### Comparing crystals of space group R3m by minimum direct gaps

Using PBE0 in the unnamed plane-wave code, we calculated the minimum direct gaps of 11 crystals of space group R3m, and the results are collected in the table below. The structures used here come from an earlier relaxation with PBEsol, a different method from the one used for the values. Mean atomic masses come straight from the formulae rather than from the calculations.

```
crystal	mean atomic mass (u)	minimum direct gap (eV)
Ga5AsP4	55	2.871
AlIn4Sb2P3	82	0.674
MgZnO2	30	3.901
AlGa4Sb5	91	1.482
ZnGeN2	42	1.193
Li4CuAuSb2	66	1.216
In2SbAs	107	0.269
Al2TeC	48	1.721
GaIn3N4	59	1.437
GaIn6P7	70	1.958
SiC	20	4.852
```

The mean atomic mass and the minimum direct gap pull in opposite directions for most of these crystals, a higher mean atomic mass generally coming with a smaller minimum direct gap. The comparison of GaIn6P7 with ZnGeN2 goes against the trend. With 70 u to 42 u, GaIn6P7 has the higher mean atomic mass, but with 1.958 eV to 1.193 eV, its minimum direct gap is the larger of the two. A mean minimum direct gap of 0.910 eV for the 4 crystals that contain antimony compares with 2.562 eV for all the others. The minimum direct gap spans the range from 0.269 eV for In2SbAs to 4.852 eV for SiC.